**Crystals of space group P2_1/m that contain vanadium: formation energy, lattice parameter b and volume per atom**

Calculations with PBEsol, run in Quantum ESPRESSO, provide the formation energy, lattice parameter b and volume per atom of the 10 crystals of space group P2_1/m that contain vanadium listed below. The mean atomic mass given in the table is derived from the composition rather than from the calculations.

\begin{tabular}{lrrrr}
\hline
crystal & formation energy (eV/atom) & b (Å) & volume per atom (Å³) & mean atomic mass (u) \\
\hline
ScVB2 & -0.567 & 3.050 & 10.709 & 29.4 \\
Ta3VC4 & -0.632 & 3.095 & 10.449 & 80.2 \\
VMoGe4 & -0.226 & 3.392 & 15.167 & 72.9 \\
VCo2NiSi2 & -0.551 & 3.540 & 11.202 & 47.3 \\
TiVO4 & -2.735 & 3.669 & 15.917 & 27.1 \\
ZrVSi2 & -0.652 & 3.683 & 15.166 & 49.6 \\
TaVO5 & -2.594 & 3.717 & 12.804 & 44.6 \\
NbV & 0.070 & 4.390 & 15.315 & 71.9 \\
TaVS5 & -0.593 & 4.393 & 25.733 & 56.0 \\
TaV & 0.072 & 4.407 & 15.453 & 115.9 \\
\hline
\end{tabular}

At the upper end of the range of lattice parameters b stands TaV with 4.407 Å, and at the lower end ScVB2 with 3.050 Å. A larger lattice parameter b is usually accompanied by a larger volume per atom in this table. Not every pair follows the trend. TaVO5, whose lattice parameter b is larger than that of VMoGe4 (3.717 Å versus 3.392 Å), has a volume per atom of 12.804 Å³, which is smaller than the 15.167 Å³ found for VMoGe4. A further counterexample is provided by NbV and TiVO4. Although the lattice parameter b of NbV is larger (4.390 Å against 3.669 Å), its volume per atom is smaller, at 15.315 Å³ as opposed to 15.917 Å³ for TiVO4. For TaVS5 the lattice parameter b is 4.393 Å and for TaV it is 4.407 Å, nearly the same value, but the volume per atom is 25.733 Å³ for the former and 15.453 Å³ for the latter.